### Crystals of space group P-3m1 that contain silicon, calculated density, formation energy and mean nearest-neighbour distance

For 9 crystals of space group P-3m1 that contain silicon, density, formation energy and mean nearest-neighbour distance were calculated with r2SCAN using GPAW 26.7.0. The results are tabulated below. Unlike the other columns, the mean atomic mass comes from the formula alone.

| crystal | mean atomic mass (u) | density (g/cm³) | formation energy (eV/atom) | mean nearest-neighbour distance (Å) |
|---|---|---|---|---|
| SrCd2Si2 | 74 | 4.84 | -0.0395 | 2.774 |
| K2PtSi2 | 66 | 2.95 | -0.0637 | 2.642 |
| Ta4V6SiPb | 105 | 11.20 | -0.1211 | 2.610 |
| Ta4V6SiGe | 94 | 10.52 | -0.3233 | 2.598 |
| Na2PtSi2 | 59 | 3.42 | 0.0378 | 2.537 |
| Si2Sn | 58 | 3.97 | 0.2046 | 2.463 |
| RuMo2Si6 | 51 | 5.54 | -0.0942 | 2.463 |
| SiGe | 50 | 3.90 | 0.0254 | 2.401 |
| Co2RuSi6 | 43 | 5.35 | -0.3430 | 2.294 |

Crystals with a higher formation energy mostly have a lower density. One exception is Si2Sn compared with K2PtSi2: its formation energy is higher (0.2046 eV/atom against -0.0637 eV/atom), but its density is higher (3.97 g/cm³ against 2.95 g/cm³). The formation energy is highest for Si2Sn, at 0.2046 eV/atom, and lowest for Co2RuSi6, at -0.3430 eV/atom.